For 10 crystals of space group P-42m, the density and volume per atom were calculated with PBEsol in VASP 6.6.1 and are given in the table.

```
crystal    density (g/cm³)  volume per atom (Å³)
Li2HgI4              4.860                35.243
NbAg3Se4             6.150                24.720
YScGaAu              8.083                20.572
Cu2AuAsS4            5.715                19.148
Ag8SO3               6.894                18.930
Au8SO3              12.355                18.545
Cu8SO3               5.809                14.017
ScIn6BN8             6.479                13.725
YScGa2N4             5.024                13.606
GaIn6BN8             6.845                13.365
```

The highest density in the table belongs to Au8SO3, at 12.355 g/cm³, and the lowest to Li2HgI4, at 4.860 g/cm³. The table shows no clear relation between the volume per atom and the density.

All densities here are computed as mean atomic mass divided by volume per atom. Masses are in u and volumes in Å³. The factor 1.6605 converts the result to g/cm³. The mean density is 8.718 g/cm³ for the 3 crystals that contain gold and 6.009 g/cm³ for the others. Along the series Cu8SO3 5.809 g/cm³, Ag8SO3 6.894 g/cm³, Au8SO3 12.355 g/cm³, each step down the group raises the density.